# Computed values of maximum gap near the Fermi level and change in volume per atom, point defects in crystals that contain sulfur

We ran vdW-DF-cx calculations in SIESTA for 10 point defects in crystals that contain sulfur. The table gives the resulting maximum gap near the Fermi level and change in volume per atom for each of them.

```
crystal   crystal structure                      defect  max. gap near the Fermi level (eV)  change in volume (%)
GaInS2                P-6m2                      25% Cd                                0.63                  -1.2
HfS2              CdI2 type  Cl-doped, cell of 27 atoms                                0.89                  -0.2
Al4Se3S                 R3m  Ga-doped, cell of 32 atoms                                1.14                  -0.1
ZnCd3S4               P-43m  Li-doped, cell of 32 atoms                                1.52                   0.0
ScZrAgS4               Imma  Cl-doped, cell of 28 atoms                                0.64                   0.2
GeS2               P4_2/nmc  Se-doped, cell of 24 atoms                                0.92                   1.6
CdS                wurtzite  Cl-doped, cell of 36 atoms                                1.20                   1.8
Al3GaS6                  R3                     16.7% P                                1.05                   2.1
Li3NbS4               P-43m                    8.33% Ga                                1.59                   3.2
In2SeS                  R3m   I-doped, cell of 28 atoms                                0.33                   3.7
```

Li3NbS4 with 8.33% Ga has the largest maximum gap near the Fermi level of all entries (1.59 eV), while I-doped In2SeS has the smallest (0.33 eV). In this table, the change in volume per atom and the maximum gap near the Fermi level show no clear relation.